### Screening results: effective electron mass and effective hole mass for crystals that contain aluminium

For this screening we calculated the effective electron mass and effective hole mass of 10 crystals that contain aluminium using rSCAN as implemented in VASP 6.6.1, and the results are collected in the table. The crystal structures were relaxed beforehand with r2SCAN. The mean atomic mass in the table is not a calculated result but follows directly from each formula.

| crystal | structure | electron mass (mₑ) | hole mass (mₑ) | mean atomic mass (u) |
|---|---|---|---|---|
| AlIn5N6 | R3 | 0.08 | 0.267 | 57 |
| AlInAg2Te4 | I-4 | 0.10 | 0.249 | 108 |
| Al5GaP4N2 | Cm | 0.22 | 0.631 | 30 |
| YSc4AlN6 | Cm | 0.25 | 0.368 | 32 |
| AlGaIn6Se8 | Amm2 | 0.43 | 0.437 | 89 |
| CsAlF4 | I-4m2 | 0.53 | 5.123 | 39 |
| KAlF4 | I-4m2 | 0.58 | 3.576 | 24 |
| BaHfAl2O6 | P4/mmm | 0.58 | 2.027 | 47 |
| SrZrAl2O6 | P4/mmm | 0.65 | 0.811 | 33 |
| SrTiAl2O6 | R32 | 1.51 | 1.337 | 29 |

The effective electron mass spans from 0.08 mₑ for AlIn5N6 up to 1.51 mₑ for SrTiAl2O6. As a rule, though not without exceptions, a crystal with a larger effective hole mass in this table also has a larger effective electron mass. Not every crystal fits, though. CsAlF4 has an effective hole mass of 5.123 mₑ against 0.811 mₑ for SrZrAl2O6, but its effective electron mass, at 0.53 mₑ, is smaller than the 0.65 mₑ of SrZrAl2O6. Of all the crystals, 3 contain oxygen. Their mean effective electron mass is 0.91 mₑ, against 0.31 mₑ for the remaining ones.